The table below lists the transverse speed of sound, Young's modulus, mean nearest-neighbour distance and effective hole mass of 10 crystals that contain selenium, all calculated with PBEsol in the unnamed plane-wave code.

| crystal | structure | transverse speed of sound (km/s) | Young's modulus (GPa) | mean nearest-neighbour distance (Å) | hole mass (mₑ) |
|---|---|---|---|---|---|
| Y4Cu4Se3SO4 | I4mm | 2.581 | 109.53 | 2.31 | 0.6 |
| LaYSe3 | Pnma | 2.033 | 61.65 | 2.82 | 0.4 |
| Ga2Cu2SeS3 | C2 | 2.740 | 94.79 | 2.29 | 0.3 |
| Mg2Zn2HgSe5 | I-4m2 | 1.919 | 50.81 | 2.51 | 0.3 |
| MgBe3SeS3 | R3m | 3.634 | 96.23 | 2.16 | 0.5 |
| Ge3Se5O | P1 | 1.777 | 37.53 | 2.19 | 0.9 |
| Mg3Zn2CdSe6 | P31m | 2.013 | 47.62 | 2.50 | 0.3 |
| Mn2TeSe | C222 | 1.414 | 28.63 | 2.51 | 1.4 |
| TeSeO6 | R-3 | 4.393 | 256.60 | 1.83 | 2.3 |
| ZnH4SeN2 | P2_1 | 2.019 | 34.16 | 1.34 | 0.5 |

Looking at the Young's modulus, the extremes are TeSeO6 at 256.60 GPa and Mn2TeSe at 28.63 GPa. There is a general tendency for the Young's modulus to be higher where the transverse speed of sound is higher, with some exceptions. One pair that goes against the trend is ZnH4SeN2 and Mg2Zn2HgSe5. The transverse speed of sound is 2.019 km/s for ZnH4SeN2 and 1.919 km/s for Mg2Zn2HgSe5, while the Young's modulus is 34.16 GPa and 50.81 GPa, so the Young's modulus of ZnH4SeN2 is lower despite its higher transverse speed of sound. The mean Young's modulus is 134.55 GPa over the 3 crystals that contain oxygen and 59.13 GPa over the others.